This table holds calculated maximum zone-centre phonon frequency without LO shift, density and volume per atom for 17 crystals of space group P6_3/mmc. The calculations used PBEsol and were run in the unnamed plane-wave code. The mean atomic mass in the table is not a result of the calculations. It follows from the formula of each crystal.

```
crystal  max. phonon at Γ, no LO shift (cm⁻¹)  density (g/cm³)  mean atomic mass (u)  volume per atom (Å³)
NaLiTe2                                 206.7              4.3                    71                27.372
BaSnS3                                  341.6              4.7                    70                25.068
Mg2SiPb                                 231.5              4.8                    71                24.398
BaPdS3                                  338.8              5.1                    68                22.112
AlInGe                                  303.0              5.4                    71                22.052
ZnSiPb                                  181.5              8.0                   100                20.863
LiTaF3                                  560.9              4.8                    49                17.112
ZrNb2C                                  635.3              7.5                    72                15.967
MoAs                                    314.0              9.0                    85                15.800
HfNb2C                                  632.4              9.9                    94                15.764
TiNb2C                                  630.3              6.9                    61                14.741
Zr2SN2                                  630.4              5.7                    49                14.224
ScN                                     502.4              3.7                    29                13.139
SrTiO3                                  860.2              5.0                    37                12.174
YAlO3                                   849.0              4.7                    33                11.671
LaC6                                   1536.9              4.6                    30                10.928
YbC6                                   1505.2              5.8                    35                10.087
```

The maximum zone-centre phonon frequency without LO shift is highest for LaC6 (1536.9 cm⁻¹) and lowest for ZnSiPb (181.5 cm⁻¹). Crystals with a higher maximum zone-centre phonon frequency without LO shift mostly have a smaller volume per atom. ZrNb2C does not follow this: its maximum zone-centre phonon frequency without LO shift is higher than that of ScN (635.3 cm⁻¹ against 502.4 cm⁻¹), yet its volume per atom is larger (15.967 Å³ against 13.139 Å³). Along TiNb2C 630.3 cm⁻¹, ZrNb2C 635.3 cm⁻¹, HfNb2C 632.4 cm⁻¹, where one element moves down its group, the maximum zone-centre phonon frequency without LO shift follows no steady trend. Averaged over the 5 crystals that contain carbon, the maximum zone-centre phonon frequency without LO shift is 988.0 cm⁻¹. For the rest it is 443.3 cm⁻¹.